Calculated surface energy, mean nearest-neighbour distance and minimum direct gap for films with (110) faces

The values in the following table are the surface energy, mean nearest-neighbour distance and minimum direct gap of 8 films with (110) faces. I obtained them from PBE calculations carried out in Quantum ESPRESSO 7.5.

```
crystal	crystal structure	film	surface energy (J/m²)	mean nearest-neighbour distance (Å)	minimum direct gap (eV)
MgO(110)	rock salt	13.5 Å	2.140	2.0765	2.1
AlAs(110)	zinc blende	4.1 Å	0.566	2.4142	2.1
BN(110)	zinc blende	7.7 Å	2.760	1.5157	3.1
CsKSnCl6(110)	F-43m	3.7 Å	0.088	2.6773	2.9
InAs(110)	zinc blende	8.8 Å	0.440	2.6585	0.8
YN(110)	rock salt	3.5 Å	1.578	2.1604	0.8
AlP(110)	zinc blende	17.5 Å	0.903	2.3658	1.6
SnS2(110)	I-42d	6.5 Å	0.492	2.3398	1.6
```

I see a general tendency for the surface energy to be lower in crystals whose mean nearest-neighbour distance is larger. AlAs(110) has a larger mean nearest-neighbour distance than SnS2(110) (2.4142 Å against 2.3398 Å), yet its surface energy is higher: 0.566 J/m² against 0.492 J/m². The highest surface energy in the table belongs to BN(110) (2.760 J/m²), the lowest to CsKSnCl6(110) (0.088 J/m²).